Calculations with r2SCAN in VASP 6.6.1 yield the density of states near the Fermi level, maximum atomic spin moment and change in volume per atom of 7 point defects in crystals that contain boron, which the table collects.

| crystal | crystal structure | defect | DOS within 0.4 eV of the Fermi level (states/eV per atom) | max. spin moment of an atom (μB) | change in volume (%) |
|---|---|---|---|---|---|
| CoNi3B2 | Fmm2 | 25% Fe | 0.682 | 2.7 | 0.630 |
| AlMoB | Cmcm | Mn-doped, cell of 30 atoms | 0.243 | 2.7 | -0.581 |
| Fe2B | I4/mcm | Mn-doped, cell of 24 atoms | 0.480 | 2.8 | 0.559 |
| TiCrB4 | P6/mmm | 25% C | 0.300 | 2.9 | -0.414 |
| MoB | Cmcm | Mn-doped, cell of 28 atoms | 0.405 | 3.1 | -0.744 |
| MnB2 | P6/mmm | Co-doped, cell of 24 atoms | 0.239 | 3.1 | -0.113 |
| CoNiB | Ima2 | 25% Mn | 0.659 | 3.3 | 2.574 |

The change in volume per atom does not follow the maximum atomic spin moment in any recognisable way within this table.